# Calculated net spin moments per atom of crystals that contain silicon

With r2SCAN in VASP, the net spin moments per atom were calculated for 17 crystals that contain silicon, and the table collects the results. The geometries come from an earlier relaxation with PBE+U. The mean atomic mass comes from the formula, not from the calculations.

```
crystal               net moment per atom (μB)  mean atomic mass (u)
Mn3CrSiO7 (P6_3)                         1.417                    30
CaMn2Si2O8 (P1)                          0.615                    26
TiNi4SiO8 (F-43m)                        0.571                    31
Li2FeSiO4 (Pmn2_1)                       0.500                    20
Mn2Si4Pb3O14 (P321)                      0.348                    46
CsVSiO4 (P6_3)                           0.286                    39
KCrSi3O8 (P-1)                           0.231                    23
RbCrSi3O8 (P-1)                          0.231                    27
Na2CrSiO5 (Pmmn)                         0.222                    23
Ca3CoSi2O8 (C2/c)                        0.214                    26
CaNiSi2O6 (C2/c)                         0.200                    25
Ba3Fe2Si4O14 (C2)                        0.000                    37
BaNi2Si2O7 (Cmcm)                        0.000                    35
Ca2Ni2SiO7 (P-42_1m)                     0.000                    28
KNiSiO4 (P6_3)                           0.000                    27
MnCo3SiO7 (P6_3)                         0.000                    31
LiFeSi2O6 (C2/c)                         0.000                    21
```

The 4 crystals that contain manganese have a mean net spin moment per atom of 0.595 μB, the others one of 0.189 μB. In this table, the mean atomic mass and the net spin moment per atom show no clear connection. These calculations say nothing about whether all the crystals can be made. Some of them exist only on paper.